## Results for crystals of two elements: entropy at 298 K and shear modulus

The table below lists the entropy at 298 K and shear modulus of 10 crystals of two elements. I calculated all values with PET-OMAD-S in UPET.

| crystal | structure | entropy at 298 K (J/(K·mol of atoms)) | shear modulus (GPa) |
|---|---|---|---|
| Ti3Sb | Pm-3n | 32.35 | 36.0 |
| HfPt | Cmcm | 41.89 | 62.4 |
| LuRu | CsCl type | 39.98 | 52.9 |
| TiOs | CsCl type | 28.70 | 119.2 |
| Cr3Si | Pm-3n | 19.55 | 156.6 |
| Al3Ni5 | Cmmm | 24.62 | 88.8 |
| PdPt3 | Cu3Au type | 38.32 | 54.9 |
| GaN | P4_2/mnm | 17.20 | 83.3 |
| YAu2 | I4/mmm | 45.40 | 43.9 |
| YCd | CsCl type | 45.82 | 24.0 |

The entropy at 298 K and the shear modulus tend to move in opposite directions: where the entropy at 298 K is higher, the shear modulus is mostly lower. One counterexample is HfPt compared with Ti3Sb. Its entropy at 298 K is higher (41.89 J/(K·mol of atoms) versus 32.35 J/(K·mol of atoms)), while its shear modulus is higher (62.4 GPa versus 36.0 GPa). Likewise, TiOs has a higher entropy at 298 K than GaN (28.70 J/(K·mol of atoms) against 17.20 J/(K·mol of atoms)), but I find its shear modulus to be higher: 119.2 GPa against 83.3 GPa. The shear modulus is highest for Cr3Si, with 156.6 GPa, and lowest for YCd, with 24.0 GPa.